### Effective hole mass and band gap for a set of crystals of three elements

Here are calculated values for 9 crystals of three elements, covering effective hole mass and band gap, obtained with rSCAN using GPAW 26.7.0. The crystal structures were relaxed beforehand with r2SCAN+D3(BJ). The mean atomic mass given in the table is derived from the formula alone.

```
crystal           hole mass (mₑ)  mean atomic mass (u)  band gap (eV)
Mo2Se3S (P3m1)              0.89                    77           0.81
In2TeSe (R3m)               0.19                   109           0.53
Ga2TeSe (P6_3mc)            0.28                    87           0.88
AlInTe2 (P-6m2)             0.31                    99           0.99
GaInTe2 (P-6m2)             0.23                   110           0.61
Al2TeSe (P-6m2)             0.43                    65           1.16
Ga2TeSe (R3m)               0.30                    87           0.88
BiClO (P4/nmm)              1.01                    87           2.97
ScAlSe3 (P3m1)              0.50                    62           1.75
```

Looking at the effective hole mass, the extremes are BiClO at 1.01 mₑ and In2TeSe at 0.19 mₑ. Crystals with a larger effective hole mass tend to have a larger band gap as well, though the trend is not strict.

One pair that goes against the trend is Mo2Se3S and AlInTe2. The effective hole mass is 0.89 mₑ for Mo2Se3S and 0.31 mₑ for AlInTe2, while the band gap is 0.81 eV and 0.99 eV, so the band gap of Mo2Se3S is smaller despite its larger effective hole mass. The 6 crystals that contain tellurium have a mean effective hole mass of 0.29 mₑ, against 0.80 mₑ for the rest.